Crystals that contain lutetium: band gap and density

The table lists band gap and density for 8 crystals that contain lutetium, calculated with PBE+rVV10L in VASP.

\begin{tabular}{lrrr}
\hline
crystal & structure & band gap (eV) & density (g/cm³) \\
\hline
LuB2 & P6/mmm & 0.0 & 9.78 \\
LuTaN2F2 & P-4m2 & 2.2 & 9.77 \\
LuNbO4 & P-4m2 & 1.4 & 8.08 \\
LuSbN2F2 & P-4m2 & 0.4 & 7.89 \\
La2LuInO6 & R3 & 3.2 & 7.12 \\
La2LuAlO6 & R3 & 4.0 & 6.82 \\
LiLu4InS8 & F-43m & 0.8 & 5.43 \\
LiLu4AlS8 & F-43m & 1.3 & 5.23 \\
\hline
\end{tabular}

LuB2 tops the table in density with 9.78 g/cm³, while LiLu4AlS8 comes last with 5.23 g/cm³. Sorting the crystals by band gap leaves the densities without a clear trend.